You'll find 16 point defects in crystals that contain scandium listed below together with their change in volume per atom and distance to the site's neighbours, each calculated with r2SCAN using VASP 6.6.1.

| crystal | crystal structure | defect | change in volume (%) | mean distance to neighbours (Å) |
|---|---|---|---|---|
| YSc2N3 | P4/mmm | 8.33% Se | 5.5 | 2.43 |
| ScAlInN3 | P3m1 | 16.7% O | 4.1 | 2.49 |
| ScN | zinc blende | Pb-doped, cell of 32 atoms | 2.0 | 2.36 |
| Y3Sc4N7 | R3m | Sr-doped, cell of 42 atoms | 1.0 | 2.53 |
| Y2Sc4InN7 | I4mm | 12.5% Sn | 1.0 | 2.37 |
| ScAl2N3 | Cm | 5.56% C | 0.9 | 2.04 |
| ScPt3 | Cu3Au type | Zr-doped, cell of 32 atoms | 0.3 | 2.82 |
| Sc6In2O | Fm-3m | Pb-doped, cell of 36 atoms | 0.2 | 3.20 |
| YSc2Al2N5 | R3m | Hf-doped, cell of 40 atoms | -0.2 | 2.20 |
| ScAl2 | cubic Laves | 6.25% Hf | -0.4 | 3.14 |
| ScB2 | P6/mmm | Mg-doped, cell of 24 atoms | -0.6 | 2.54 |
| ScP | rock salt | Hf-doped, cell of 32 atoms | -0.7 | 2.63 |
| ScAl | CsCl type | Ta-doped, cell of 32 atoms | -1.1 | 2.86 |
| Sc5InN6 | Cmmm | Mn-doped, cell of 24 atoms | -1.3 | 2.22 |
| YSc4N5 | Immm | 12.5% Ti | -2.2 | 2.18 |
| Y2Sc5InN8 | C222 | 20% Ti | -2.5 | 2.21 |

Comparing distance to the site's neighbours with change in volume per atom across these crystals, I find no recognisable pattern.